Calculations with PBEsol in VASP 6.6.1 yield the distance to the site's neighbours and change in volume per atom of 10 point defects in crystals that contain boron, which the table collects.

```
crystal,crystal structure,defect,mean distance to neighbours (Å),change in volume (%)
BaB6,Pm-3m,"Sr-doped, cell of 28 atoms",3.1086,-1.120
CoNiB2,Amm2,8.33% C,1.6636,-0.242
FeB4,Pnnm,3.12% C,1.8926,-0.171
B7P3N4,R3m,8.33% C,1.6620,0.180
Mn2AlB2,Cmmm,10% Mo,2.2200,2.956
Fe2Ni2B3,C2/c,16.7% P,2.2579,4.837
YRu3B2,P6/mmm,25% P,2.2666,4.931
Al3GaB2N6,P31m,16.7% Hg,2.1803,6.189
B3PN2,Cmc2_1,16.7% Si,1.9049,8.264
BAsC2,Pmm2,"25% O, +1% biaxial strain in the (100) plane",2.1954,11.696
```

The table shows no clear relation between distance to the site's neighbours and change in volume per atom. Similar distances to the site's neighbours, 1.8926 Å and 1.9049 Å, go with clearly different changes in volume per atom in FeB4 with 3.12% C and B3PN2 with 16.7% Si: −0.171 % and 8.264 %. The distance to the site's neighbours ranges from 1.6620 Å for B7P3N4 with 8.33% C to 3.1086 Å for Sr-doped BaB6.